**Surface energy and band gap for a set of films with (100) faces**

For this exercise we computed the surface energy and band gap of 8 films with (100) faces with r2SCAN, using GPAW 26.7.0, and collected the results in the following table.

| crystal | crystal structure | film | surface energy (J/m²) | band gap (eV) |
|---|---|---|---|---|
| ZrSiSe(100) | P4/nmm | 5.4 Å | 1.8 | 0.000 |
| Al6CuRu2(100) | C2/m | 8.4 Å | 1.7 | 0.000 |
| AgAu3Pd2(100) | C2/m | 9.3 Å | 1.1 | 0.000 |
| SrScSi4(100) | I-4m2 | 6.3 Å | 0.8 | 0.000 |
| CuAgAu2Sn2(100) | Immm | 7.9 Å | 0.7 | 0.000 |
| AlGa2SbAs2(100) | I-4m2 | 8.2 Å | 0.7 | 1.065 |
| MgCd2S3(100) | Pmn2_1 | 8.2 Å | 0.5 | 2.598 |
| Ca3H2I4(100) | I4/mmm | 17.9 Å | 0.2 | 3.139 |

Crystals with a higher surface energy tend to have a smaller band gap. The surface energy is highest for ZrSiSe(100), at 1.8 J/m², and lowest for Ca3H2I4(100), at 0.2 J/m².